## Band gap, formation energy and volume per atom across crystals of space group P-6m2

I ran MS2 calculations in GPAW for 14 crystals of space group P-6m2. The table gives their band gap, formation energy and volume per atom. The mean atomic mass column comes straight from the formula, not from any calculation.

```
crystal    band gap (eV)  mean atomic mass (u)  formation energy (eV/atom)  volume per atom (Å³)
Y2ScAlO6             3.5                 34.57                       -3.49                 12.65
K3BrCl2              5.0                 44.68                       -2.00                 32.74
Na3BrCl2             4.7                 36.63                       -1.83                 23.60
YBe2N2Cl             1.3                 28.40                       -1.04                 11.69
BaLiAs               0.8                 73.06                       -1.02                 26.96
BaAuAs               0.0                136.41                       -0.94                 27.29
LaBe2N2Cl            1.6                 36.73                       -0.85                 12.67
BaAgAs               0.0                106.71                       -0.79                 27.60
BaCuAs               0.0                 91.93                       -0.76                 24.68
BaScGeH              0.0                 63.98                       -0.61                 22.67
Be2GaN2Cl            1.1                 25.20                       -0.49                  9.96
TaVC2                0.0                 63.98                       -0.34                 10.01
SiGe                 0.8                 50.36                        0.04                 21.37
SiSn                 0.6                 73.40                        0.16                 26.94
```

- Crystals with a larger volume per atom mostly have a higher mean atomic mass as well. It is a tendency, not a strict rule.
- K3BrCl2 and BaCuAs go against this. K3BrCl2 has the larger volume per atom, 32.74 Å³ against 24.68 Å³. Yet its mean atomic mass is lower, 44.68 u against 91.93 u.
- BaLiAs has a volume per atom of 26.96 Å³ and BaAuAs one of 27.29 Å³, nearly the same. The mean atomic mass is 73.06 u for BaLiAs but 136.41 u for BaAuAs.

Whether every crystal here can be made is a separate question. These calculations do not answer it, and some of the crystals exist only on paper.